**Computed formation energy, density and volume per atom for crystals that contain hydrogen**

I calculated the formation energy, density and volume per atom of 15 crystals that contain hydrogen with MACE-MPA-0+D3(BJ) in MACE, and the table below lists the results. The mean atomic mass is fixed by the formula, so it is not part of the calculated results.

| crystal | formation energy (eV/atom) | density (g/cm³) | volume per atom (Å³) | mean atomic mass (u) |
|---|---|---|---|---|
| BaH2 (fluorite) | -0.58 | 3.8 | 20.301 | 46 |
| BaH2 (Pnma) | -0.63 | 4.4 | 17.608 | 46 |
| LiH3CS3 (Pna2_1) | -0.32 | 1.4 | 17.144 | 15 |
| RbCuH2O2 (C2) | -1.08 | 3.2 | 15.967 | 31 |
| KCuH2O2 (C2) | -1.09 | 2.6 | 14.273 | 23 |
| AgBiH4O4 (P2/m) | -1.01 | 5.7 | 11.125 | 38 |
| ScHO2 (R-3m) | -2.79 | 3.2 | 10.042 | 19 |
| AsP2H5O10 (P-1) | -1.69 | 2.8 | 9.921 | 17 |
| ScHO2 (Pnma) | -2.84 | 3.3 | 9.757 | 19 |
| AgH2N (P4_2/ncm) | 0.08 | 5.4 | 9.546 | 31 |
| SrH4O3 (Pmc2_1) | -1.77 | 3.1 | 9.468 | 17 |
| AlHO2 (Cmc2_1) | -2.53 | 3.1 | 8.007 | 15 |
| MgH2O2 (P-3m1) | -1.95 | 2.4 | 7.993 | 12 |
| CaMgFeH6 (F-43m) | -0.55 | 3.0 | 7.864 | 14 |
| LiH2N (Pccn) | -0.64 | 1.3 | 7.442 | 6 |

On the whole the mean atomic mass goes up with the volume per atom, with some exceptions. Compare LiH3CS3 and AgH2N. The volume per atom of LiH3CS3 is larger (17.144 Å³ against 9.546 Å³), and still its mean atomic mass is lower (15 u against 31 u). BaH2 (fluorite) has the largest volume per atom in the table (20.301 Å³), and LiH2N has the smallest volume per atom (7.442 Å³).